Point defects in crystals that contain vanadium: distance to the site's neighbours, density of states near the Fermi level and change in volume per atom

I calculated the distance to the site's neighbours, density of states near the Fermi level and change in volume per atom of 10 point defects in crystals that contain vanadium with HSE06 in the unnamed code, and the table below lists the results.

\begin{tabular}{lrrrrr}
\hline
crystal & crystal structure & defect & mean distance to neighbours (Å) & DOS within 0.4 eV of the Fermi level (states/eV per atom) & change in volume (\%) \\
\hline
TaV2 & cubic Laves & 12.5\% Sc & 3.0708 & 1.0 & 2.2 \\
V3Pd & Pm-3n & 8.33\% Mo & 2.7854 & 0.8 & 1.3 \\
V3Pt & Pm-3n & 4.17\% Hf & 2.8463 & 0.7 & 2.0 \\
V3Ge & Pm-3n & 16.7\% Mo & 2.7601 & 0.7 & 2.0 \\
V3Co & Pm-3n & Cu-doped, cell of 32 atoms & 2.6054 & 0.6 & 0.7 \\
VRh & P4/mmm & Mn-doped, cell of 32 atoms & 2.5722 & 0.6 & -0.2 \\
VPt3 & I4/mmm & 3.7\% Au & 2.7901 & 0.6 & 0.1 \\
V3Ir & Pm-3n & Pt-doped, cell of 32 atoms & 2.6635 & 0.5 & 0.3 \\
VB2 & P6/mmm & Ga-doped, cell of 24 atoms & 1.9263 & 0.3 & 5.9 \\
VO2 & P4\_2/mnm & 12.5\% Co & 1.9031 & 0.0 & -2.0 \\
\hline
\end{tabular}

On the whole, the distance to the site's neighbours is larger where the density of states near the Fermi level is higher. V3Ge with 16.7% Mo does not fit this: its density of states near the Fermi level is higher than that of VPt3 with 3.7% Au (0.7 states/eV per atom against 0.6 states/eV per atom), yet its distance to the site's neighbours is smaller (2.7601 Å against 2.7901 Å). TaV2 with 12.5% Sc has the largest distance to the site's neighbours in the table, 3.0708 Å, and VO2 with 12.5% Co the smallest, 1.9031 Å.